The following table holds calculated values. It gives the volumes per atom for 13 crystals of three elements. The calculations used vdW-DF3-opt2 in Quantum ESPRESSO 7.5. The mean atomic mass is not a result of the calculations. It follows from the formula of each crystal.

```
crystal          structure  volume per atom (Å³)  mean atomic mass (u)
B4AsN3               P-43m                   7.8                  20.0
ZnCuO2              P4/mmm                   9.6                  40.2
CoCuO2                R-3m                   9.8                  38.6
Li2HfF6              P-31m                  11.0                  34.0
HfSiC2              Pmc2_1                  12.7                  57.6
InAlN2              Pmn2_1                  13.0                  42.5
ScAgO2            P6_3/mmc                  13.8                  46.2
Ge2N2O              Cmc2_1                  13.8                  37.9
Ti3TaCu2            P4/mmm                  15.1                  75.3
Ba3AlO5             I4/mcm                  16.9                  57.7
KNbS3     cubic perovskite                  22.6                  45.6
KNbSe3    cubic perovskite                  26.2                  73.8
InAlSb2             Pmn2_1                  32.4                  96.3
```

Where the volume per atom is larger, the mean atomic mass is usually higher too. Ge2N2O and HfSiC2 form an exception. Ge2N2O has the larger volume per atom of the two, with 13.8 Å³ against 12.7 Å³. Its mean atomic mass, however, is lower, with 37.9 u against 57.6 u. Among these crystals, the volume per atom is largest for InAlSb2 (32.4 Å³). It is smallest for B4AsN3 (7.8 Å³).